For 10 point defects in crystals that contain aluminium I calculated the density of states near the Fermi level, maximum shift of a host atom and outward shift of the neighbours with PBE, using VASP, and collected the results in the table below.

```
crystal     crystal structure                                                               defect  DOS within 0.4 eV of the Fermi level (states/eV per atom)  max. shift of a host atom (Å)  mean outward shift of neighbours (Å)
Al4CuPtIr2                 Pm                                  Cu-on-Pt antisite, cell of 32 atoms                                                       0.44                            0.1                                -0.027
Hf4AlN3              P6_3/mmc                           Hf vacancy (6-fold site), cell of 47 atoms                                                       0.27                            0.1                                 0.089
AlCu3                  P4/mmm                    Al-on-Cu antisite (site 2 of 2), cell of 32 atoms                                                       0.29                            0.1                                 0.020
TiAl6W                 P4/mmm                                          W vacancy, cell of 31 atoms                                                       0.29                            0.1                                -0.014
Al2Rh                  P4/mmm                                         Al vacancy, cell of 23 atoms                                                       0.37                            0.1                                -0.044
Al5Ni2               P6_3/mmc                           Ni vacancy (9-fold site), cell of 27 atoms                                                       0.38                            0.1                                -0.046
Al5Co                    P2/m  Co vacancy, +2% biaxial strain in the (001) plane, cell of 23 atoms                                                       0.45                            0.2                                 0.051
Al5InAs6                P-3m1                           As vacancy (site 3 of 3), cell of 35 atoms                                                       0.26                            0.2                                 0.202
Al3InCu2                 Fmm2                                  In-on-Cu antisite, cell of 36 atoms                                                       0.33                            0.3                                 0.159
CaAl2GeC                 P3m1                           Al vacancy (4-fold site), cell of 29 atoms                                                       0.17                            0.4                                 0.289
```

Looking down the columns, crystals with a higher density of states near the Fermi level usually show a smaller outward shift of the neighbours. For the Co vacancy in Al5Co and the Al vacancy in Al2Rh, the density of states near the Fermi level is 0.45 states/eV per atom and 0.37 states/eV per atom, and the outward shift of the neighbours is 0.051 Å and -0.044 Å. Here the crystal with the higher density of states near the Fermi level has the larger outward shift of the neighbours, against the tendency. Of all the entries, the Al vacancy in CaAl2GeC has the lowest density of states near the Fermi level (0.17 states/eV per atom), while the Co vacancy in Al5Co has the highest (0.45 states/eV per atom).